# Table of formation energy and elastic constant C13 for crystals of space group R-3m that contain phosphorus

The formation energy and elastic constant C13 in this table belong to 10 crystals of space group R-3m that contain phosphorus and result from calculations with PET-OMAD-S in UPET 0.3.1.

| crystal | formation energy (eV/atom) | C13 (GPa) |
|---|---|---|
| K4PCl | −0.75 | 7.2 |
| K4CdP2 | −0.34 | 7.8 |
| Rb3La2P3 | −0.45 | 7.9 |
| Rb4HgP2 | −0.35 | 7.9 |
| Rb3Lu2P3 | −0.40 | 13.2 |
| Ca2PI | −1.50 | 19.1 |
| Al2SbP | −0.17 | 57.6 |
| Al2AsP | −0.30 | 70.3 |
| TaAgP2 | −0.18 | 94.0 |
| Ti2PN | −1.48 | 143.8 |

- Ti2PN has the highest elastic constant C13 in the table, 143.8 GPa, and K4PCl has the lowest, 7.2 GPa.
- In this table the elastic constant C13 does not follow the formation energy in any clear way.
- With formation energies of −1.50 eV/atom and −1.48 eV/atom, Ca2PI and Ti2PN are close in formation energy, yet their elastic constants C13 (19.1 GPa against 143.8 GPa) are clearly apart.